### Calculated elastic constant C44, minimum optical phonon frequency, Debye temperature and elastic constant C12 of crystals that contain niobium

Below are 18 crystals that contain niobium with their elastic constant C44, minimum optical phonon frequency, Debye temperature and elastic constant C12. Every value comes from a PET-OMAD-S calculation in UPET.

| crystal | C44 (GPa) | min. optical phonon at Γ (cm⁻¹) | elastic Debye temperature (K) | C12 (GPa) |
|---|---|---|---|---|
| TiNbC2 (P4/mmm) | 125.3 | 248.56 | 745.86 | 194.2 |
| NbVSi (P3m1) | 66.2 | 192.34 | 313.56 | 104.9 |
| NbMo2 (CdI2 type) | 91.7 | 189.56 | 366.65 | 166.0 |
| NbAlRu2 (P4/mmm) | 105.2 | 161.59 | 480.84 | 159.4 |
| HfNbC2 (I4_1/amd) | 117.1 | 159.71 | 559.50 | 97.8 |
| TiNbMo2 (Heusler) | 24.1 | 151.81 | 269.94 | 139.1 |
| Nb2Mo (CdI2 type) | 62.3 | 148.62 | 297.58 | 141.8 |
| HfTaNbC3 (I4mm) | 121.5 | 126.34 | 539.18 | 227.6 |
| NbAl12 (Im-3) | 31.0 | 122.20 | 431.70 | 64.2 |
| TiNb2CN2 (P3m1) | 171.6 | 121.27 | 665.83 | 156.4 |
| TiTaNb2 (Heusler) | 16.9 | 120.78 | 181.31 | 124.0 |
| ZrTaNb2N4 (P-6m2) | 161.1 | 104.74 | 595.32 | 179.8 |
| Zr2Nb3N5 (R-3m) | 189.0 | 103.61 | 592.95 | 143.2 |
| TaNb2C3 (P-3m1) | 179.1 | 98.15 | 556.04 | 173.0 |
| TaNbC2 (R-3m) | 186.9 | 97.67 | 533.49 | 178.0 |
| Nb3Al2W3 (R32) | 100.5 | 89.93 | 361.97 | 130.7 |
| Hf2TiNb3N6 (P3m1) | 200.6 | 75.57 | 583.48 | 154.8 |
| NbSnC2 (P-3m1) | 69.5 | -147.70 | 410.51 | 187.6 |

The Debye temperature and the elastic constant C44 tend to rise together: a higher Debye temperature usually comes with a higher elastic constant C44. Compare TiNbC2 with TaNbC2: a higher Debye temperature for TiNbC2 (745.86 K against 533.49 K) comes with a lower elastic constant C44 (125.3 GPa against 186.9 GPa). Another exception: NbAl12 has a higher Debye temperature than Nb3Al2W3 (431.70 K against 361.97 K), yet its elastic constant C44 is lower, 31.0 GPa compared with 100.5 GPa. TiNbC2 has the highest Debye temperature in the table, 745.86 K, and TiTaNb2 has the lowest, at 181.31 K. The table lists imaginary phonon frequencies as negative numbers. Any such value shows that the structure is unstable in this form.